Comparing minimum direct gaps among crystals of space group P4mm that contain oxygen

The table below lists the calculated minimum direct gaps of 7 crystals of space group P4mm that contain oxygen, obtained with LAK in VASP. We used crystal structures relaxed earlier with PBE+D3(BJ). Note on the columns: the mean atomic mass is derived from the formula, not from the calculations.

```
crystal,minimum direct gap (eV),mean atomic mass (u)
KYTaInO6,3.383,52
KYScTaO6,3.153,45
MgPbO2,2.709,66
MgSnO2,2.437,44
MgGeO2,2.417,32
KYTaBiO6,2.305,61
ZnSnO2,2.069,54
```

The mean atomic mass does not follow the minimum direct gap in any clear way across this set. The 3 crystals that contain potassium have a mean minimum direct gap of 2.947 eV, compared with 2.408 eV for the rest. At one end of the range sits KYTaInO6, with a minimum direct gap of 3.383 eV. At the other end is ZnSnO2, with 2.069 eV. For the series MgGeO2 2.417 eV, MgSnO2 2.437 eV, MgPbO2 2.709 eV, where only one element changes down a group, the minimum direct gap goes up at every step.